We have now calculated the work function and mean nearest-neighbour distance for 14 films with (10-10) faces, using PBE in SIESTA 5.4.2, and the results are collected in the table.

| crystal | crystal structure | film | work function (eV) | mean nearest-neighbour distance (Å) |
|---|---|---|---|---|
| SrMgIn(10-10) | – | 9 Å, Mg at the surface | 2.928 | 3.230 |
| SrCaMg4(10-10) | – | 11 Å, Sr at the surface | 1.749 | 3.219 |
| CaMg2(10-10) | – | 11 Å, Ca at the surface | 2.216 | 3.216 |
| SrInHg(10-10) | – | 9 Å, Hg at the surface | 2.585 | 3.195 |
| CaYMg4(10-10) | – | 11 Å, Y at the surface | 2.658 | 3.184 |
| Pt3Pb2Bi(10-10) | – | 11 Å, Bi at the surface | 4.061 | 2.806 |
| Pt3SnPb2(10-10) | – | 11 Å, Sn at the surface | 4.237 | 2.804 |
| PdSb(10-10) | NiAs type | 7.2 Å | 4.563 | 2.731 |
| PtRh(10-10) | R-3m | 3.9 Å | 5.157 | 2.660 |
| CuPt(10-10) | R-3m | 5.5 Å | 5.033 | 2.597 |
| AlCu3Sn2(10-10) | – | 11 Å, Al at the surface | 4.133 | 2.541 |
| AuS(10-10) | – | 10 Å, S at the surface | 5.859 | 2.409 |
| Ta2GaC(10-10) | – | 8 Å, Ga at the surface | 3.910 | 2.294 |
| InCuO2(10-10) | R-3m | 5.7 Å | 5.491 | 1.895 |

Where the work function is larger, the mean nearest-neighbour distance is usually smaller. A case that breaks the pattern is PdSb(10-10) next to Ta2GaC(10-10). Its work function is larger, 4.563 eV compared with 3.910 eV, and still its mean nearest-neighbour distance is larger, 2.731 Å compared with 2.294 Å. The same happens with SrMgIn(10-10) and CaMg2(10-10). At 2.928 eV, SrMgIn(10-10) has the larger work function (2.216 eV for CaMg2(10-10)), and still its mean nearest-neighbour distance of 3.230 Å is larger than the 3.216 Å found for CaMg2(10-10). None of the other crystals reaches the mean nearest-neighbour distance of SrMgIn(10-10), which is 3.230 Å, and none goes below that of InCuO2(10-10), which is 1.895 Å.